Crystals of space group P-42m that contain sulfur, calculated lattice parameter a and elastic constant C12

For 6 crystals of space group P-42m that contain sulfur, UPET 0.3.1 calculations at the PET-OMat-S+D3(BJ) level give the lattice parameter a and elastic constant C12 shown below. The column of mean atomic mass follows directly from each formula.

```
crystal,mean atomic mass (u),a (Å),C12 (GPa)
Zn4TeSe2S,72,5.6985,49.2
Zn4Te2SeS,78,5.8188,47.5
Ga5CuS8,48,5.1655,45.2
Cd4TeSe2S,96,6.1562,43.1
Cd4Te2SeS,102,6.2671,42.4
Mg4Te2SeS,58,6.1011,41.6
```

- The elastic constant C12 is highest for Zn4TeSe2S, at 49.2 GPa, and lowest for Mg4Te2SeS, at 41.6 GPa.
- The lattice parameter a is mostly smaller where the elastic constant C12 is higher.
- Zn4TeSe2S and Ga5CuS8 break the pattern. The elastic constant C12 of Zn4TeSe2S is higher (49.2 GPa against 45.2 GPa), but its lattice parameter a is larger (5.6985 Å against 5.1655 Å).